Table of density and lattice parameter a for crystals of space group F-43m that contain tin

The 8 crystals of space group F-43m that contain tin below are listed with their density and lattice parameter a, computed by LDA in GPAW. The column of mean atomic mass is obtained directly from the composition.

| crystal | density (g/cm³) | a (Å) | mean atomic mass (u) |
|---|---|---|---|
| ZrNi4Sn | 9.54 | 6.76 | 74 |
| SnSiO4 | 2.66 | 8.07 | 35 |
| LiAgAuSn | 10.51 | 6.48 | 108 |
| LiZnAuSn | 9.71 | 6.43 | 97 |
| LiMgPtSn | 8.95 | 6.35 | 86 |
| Li2AuSn | 8.48 | 6.37 | 82 |
| Si7SnC8 | 3.95 | 8.84 | 26 |
| Li2AgSn | 6.11 | 6.39 | 60 |

A higher density mostly goes with a higher mean atomic mass in these crystals. The trend does not hold for ZrNi4Sn relative to LiMgPtSn: density 9.54 g/cm³ against 8.95 g/cm³, mean atomic mass 74 u against 86 u. The crystal with the higher density thus has the lower mean atomic mass. The crystal LiMgPtSn has the heavier atoms, yet it is the less dense of the two. This follows from the larger volume per atom of LiMgPtSn: 16.005 Å³, against 12.896 Å³ for ZrNi4Sn. Crystals that contain lithium (5 in the table) average 8.75 g/cm³ in density, against 5.38 g/cm³ for the others. No crystal in the table exceeds LiAgAuSn in density (10.51 g/cm³), and none falls below SnSiO4 (2.66 g/cm³).